The following density, density of states near the Fermi level and mean nearest-neighbour distance of 8 crystals that contain germanium come from calculations I ran in VASP with PBEsol.

```
crystal   structure  density (g/cm³)  DOS within 0.2 eV of the Fermi level (states/eV per atom)  mean nearest-neighbour distance (Å)
Ti3NbGe4       Pmmm            6.932                                                        0.6                                2.605
ScAlGeO        R-3m            4.167                                                        0.1                                2.116
LaRuGe3        I4mm            7.811                                                        0.4                                2.554
W2Ge          P-31m           13.358                                                        0.5                                2.470
Zr2WGe6        C222            8.915                                                        0.3                                2.669
Ge3SnPb2      I-4m2            6.802                                                        0.1                                2.697
GePb4C3        Amm2            9.026                                                        0.2                                2.354
ZrPtSiGe         Pm            9.499                                                        0.5                                2.573
```

Ge3SnPb2 has the largest mean nearest-neighbour distance in the table, at 2.697 Å, and ScAlGeO the smallest, at 2.116 Å. I see no clear relation between density of states near the Fermi level and mean nearest-neighbour distance in this table.